# Computed volume per atom, elastic constant C44 and Young's modulus for crystals that contain zinc

The table below lists the volume per atom, elastic constant C44 and Young's modulus of 14 crystals that contain zinc, all calculated with SevenNet-l3i5 in SevenNet.

\begin{tabular}{lrrr}
\hline
crystal & volume per atom (Å³) & C44 (GPa) & Young's modulus (GPa) \\
\hline
Ta2ZnO6 (P4\_2/mnm) & 11.878 & 69.6 & 200.8 \\
Mg4Zn3O7 (R-3m) & 9.883 & 67.0 & 201.3 \\
ZnSiN2 (P3m1) & 10.785 & 66.9 & 208.5 \\
ZnO (zinc blende) & 12.387 & 63.4 & 107.0 \\
ZnS (rock salt) & 16.756 & 46.2 & 84.9 \\
Mg2Zn3O5 (R3m) & 12.347 & 35.9 & 113.2 \\
ZnF2 (rutile) & 12.228 & 30.9 & 88.0 \\
ZnSe (zinc blende) & 23.640 & 30.1 & 55.8 \\
Zn2AlInP2S2 (R3m) & 22.077 & 23.5 & 73.2 \\
Mg2ZnHgO4 (P4mm) & 11.816 & 19.5 & 90.7 \\
Zn5Te2Se2S (R3m) & 25.331 & 17.1 & 50.8 \\
Zn3TeSeS (P3m1) & 24.450 & 16.4 & 49.0 \\
Zn4TeSe3 (P3m1) & 25.201 & 16.0 & 49.5 \\
Zn6Te4SeS (P3) & 26.964 & 16.0 & 50.0 \\
\hline
\end{tabular}

There is a general tendency for the Young's modulus to be higher in crystals whose elastic constant C44 is higher. Ta2ZnO6 and ZnSiN2 go against this: Ta2ZnO6 has the higher elastic constant C44 of the two (69.6 GPa against 66.9 GPa), yet its Young's modulus is lower (200.8 GPa against 208.5 GPa). ZnS and Mg2ZnHgO4 likewise depart from the tendency, since ZnS has the higher elastic constant C44 (46.2 GPa versus 19.5 GPa) while its Young's modulus of 84.9 GPa is lower than the 90.7 GPa found for Mg2ZnHgO4. Among the 4 crystals that contain tellurium, the elastic constant C44 averages 16.4 GPa, whereas the others give a mean of 45.3 GPa. It should be kept in mind that calculations like these leave open whether all of the crystals can be made, as some exist only on paper.